### Distance to the site's neighbours, change in volume per atom and density of states near the Fermi level of point defects in crystals that contain titanium

What we had here were 8 point defects in crystals that contain titanium, and for each of them we calculated the distance to the site's neighbours, change in volume per atom and density of states near the Fermi level with PBEsol, using Quantum ESPRESSO.

```
crystal     crystal structure                      defect  mean distance to neighbours (Å)  change in volume (%)  DOS within 0.4 eV of the Fermi level (states/eV per atom)
Ti6CN5                   P2/m                     8.33% V                           2.0951                  −0.8                                                       0.40
TiH2                   I4/mmm                     6.25% O                           2.1333                   3.6                                                       0.43
TiTa7Al2C6               P3m1                     5.56% N                           2.1904                  −0.1                                                       0.28
ZrHfTiN3                 P3m1                     8.33% P                           2.4109                   4.6                                                       0.35
Ti2TaCo9               P4/mmm                    11.1% Al                           2.5929                   3.3                                                       0.94
Ti5Ge3               P6_3/mcm  Ta-doped, cell of 32 atoms                           2.6607                   0.5                                                       0.72
Ti                        fcc  Hf-doped, cell of 27 atoms                           2.9131                   1.1                                                       1.63
Ti3Au                   Pm-3n                    4.17% Hf                           2.9679                   1.0                                                       1.08
```

On the whole, density of states near the Fermi level and distance to the site's neighbours moved together here. Where the density of states near the Fermi level was higher, the distance to the site's neighbours was mostly larger. One exception was Ti6CN5 with 8.33% V against TiTa7Al2C6 with 5.56% N. Ti6CN5 with 8.33% V had the higher density of states near the Fermi level (0.40 states/eV per atom against 0.28 states/eV per atom), yet its distance to the site's neighbours was smaller, 2.0951 Å against 2.1904 Å. For density of states near the Fermi level, the range ran from 0.28 states/eV per atom for TiTa7Al2C6 with 5.56% N up to 1.63 states/eV per atom for Hf-doped Ti.